**Lattice parameter c and maximum zone-centre phonon frequency without LO shift for a set of crystals of space group P4/mmm that contain sulfur**

Calculated lattice parameter c and maximum zone-centre phonon frequency without LO shift are tabulated for 7 crystals of space group P4/mmm that contain sulfur. Calculations were done with CHGNet 0.3.0 in the chgnet package.

```
crystal  c (Å)  max. phonon at Γ, no LO shift (cm⁻¹)
Ge2TeS   5.736                                    66
Sn2TeS   6.012                                    87
Cd2TeS   5.819                                    98
Eu2TeS   6.271                                   147
BaHfSO2  5.066                                   341
BaSnSO2  5.091                                   453
CrSO6    7.004                                  1144
```

No consistent trend links the maximum zone-centre phonon frequency without LO shift to the lattice parameter c across these crystals. Of all entries, CrSO6 has the highest maximum zone-centre phonon frequency without LO shift (1144 cm⁻¹) and Ge2TeS the lowest (66 cm⁻¹).